Table of formation energy and minimum direct gap for crystals of space group Amm2 that contain oxygen

The table holds formation energy and minimum direct gap for 9 crystals of space group Amm2 that contain oxygen. The values come from PBE calculations run in the unnamed code.

```
crystal,formation energy (eV/atom),minimum direct gap (eV)
SrHf2SnO6,-2.8730,3.43
Ta2NbAsO10,-2.2903,3.20
Zr2HfGeO8,-2.8349,2.47
MgSiSnO5,-2.1214,2.46
CaTi2PbSO5,-2.4548,1.86
Ta2NbBiO10,-2.1652,1.21
Ba2NbBiO6,-2.3924,1.18
MgZn2CdO4,-1.5737,0.76
Mg2ZnHgO4,-1.6548,0.69
```

- The highest formation energy in the table belongs to MgZn2CdO4 (-1.5737 eV/atom), the lowest to SrHf2SnO6 (-2.8730 eV/atom).
- As a rule, a larger minimum direct gap goes with a lower formation energy, though not in every case.
- The tendency fails for MgSiSnO5 and Ba2NbBiO6. Although MgSiSnO5 has the larger minimum direct gap (2.46 eV against 1.18 eV), its formation energy is higher (-2.1214 eV/atom against -2.3924 eV/atom).
- Mean formation energy: -1.7833 eV/atom for the 3 crystals that contain magnesium, -2.5018 eV/atom for the rest.

Whether each of these crystals can be made is not shown by such calculations. Some of them exist only on paper.